Each row of the table is one of 14 point defects in crystals that contain magnesium. The columns hold defect formation energy, maximum shift of a host atom and outward shift of the neighbours, and these were computed in MACE with MACE-MPA-0.

| crystal | crystal structure | defect | defect formation energy (eV) | max. shift of a host atom (Å) | mean outward shift of neighbours (Å) |
|---|---|---|---|---|---|
| Mg2ZnO3 | P-3m1 | Mg-on-Zn antisite, +1.2% biaxial strain in the (0001) plane, cell of 24 atoms | -2.866 | 0.0 | -0.03 |
| MgZnGe2O6 | R3 | Mg-on-Zn antisite, cell of 40 atoms | -2.848 | 0.0 | -0.02 |
| MgZnO2 | P3m1 | Mg-on-Zn antisite (site 1 of 3), cell of 36 atoms | -2.422 | 0.0 | -0.02 |
| MgPd3 | I4/mmm | Pd-on-Mg antisite, cell of 32 atoms | -0.205 | 0.0 | 0.00 |
| Li2MgZnAg4 | R-3m | Mg-on-Li antisite, cell of 32 atoms | 0.046 | 0.1 | 0.03 |
| MgNiH2 | P4/mmm | Ni vacancy, +1% biaxial strain in the (001) plane, cell of 31 atoms | 0.336 | 0.1 | 0.06 |
| MgSi2 | R-3m | Mg vacancy, cell of 47 atoms | 0.656 | 0.1 | -0.02 |
| Mg6SbAs3 | Cm | Mg vacancy (site 6 of 6), cell of 29 atoms | 1.502 | 0.7 | 0.07 |
| MgZnSi2O6 | R3 | Zn-on-Mg antisite, cell of 40 atoms | 3.052 | 0.0 | 0.02 |
| MgSn2O4 | Imma | Sn-on-Mg antisite, cell of 28 atoms | 3.193 | 0.4 | 0.27 |
| La4MgS6O | P6_3mc | Mg-on-La antisite (10-fold site), cell of 24 atoms | 3.204 | 0.3 | -0.29 |
| MgIn2O4 | spinel | O vacancy, cell of 27 atoms | 5.134 | 0.5 | 0.07 |
| MgTi4O8 | R-3m | O vacancy (3-fold site), cell of 25 atoms | 5.213 | 0.3 | 0.23 |
| Mg2SiGeN4 | I-4 | Si vacancy, cell of 39 atoms | 12.194 | 0.2 | 0.18 |

Of all the crystals here, the Si vacancy in Mg2SiGeN4 has the highest defect formation energy, with 12.194 eV. The lowest defect formation energy is found for the Mg-on-Zn antisite in Mg2ZnO3, with -2.866 eV. For most crystals here, the defect formation energy and the maximum shift of a host atom change in the same direction. A higher defect formation energy usually comes with a larger maximum shift of a host atom. Not every pair fits. Compare the Si vacancy in Mg2SiGeN4 (defect formation energy 12.194 eV, maximum shift of a host atom 0.2 Å) with the Mg vacancy in Mg6SbAs3 (defect formation energy 1.502 eV, maximum shift of a host atom 0.7 Å). The defect formation energy is higher for the Si vacancy in Mg2SiGeN4, and yet the maximum shift of a host atom is smaller. The same kind of exception appears for the Zn-on-Mg antisite in MgZnSi2O6 and the Mg-on-Li antisite in Li2MgZnAg4. Although the Zn-on-Mg antisite in MgZnSi2O6 has the higher defect formation energy of the two (3.052 eV against 0.046 eV), its maximum shift of a host atom of 0.0 Å is smaller than that of the Mg-on-Li antisite in Li2MgZnAg4, which is 0.1 Å. It helps to look at a subset. Among the crystals, 5 contain zinc. Their mean defect formation energy is -1.008 eV, against 3.470 eV for the remaining ones.

These defect energies are for neutral defects. The atoms that are added or removed are exchanged with the pure elements.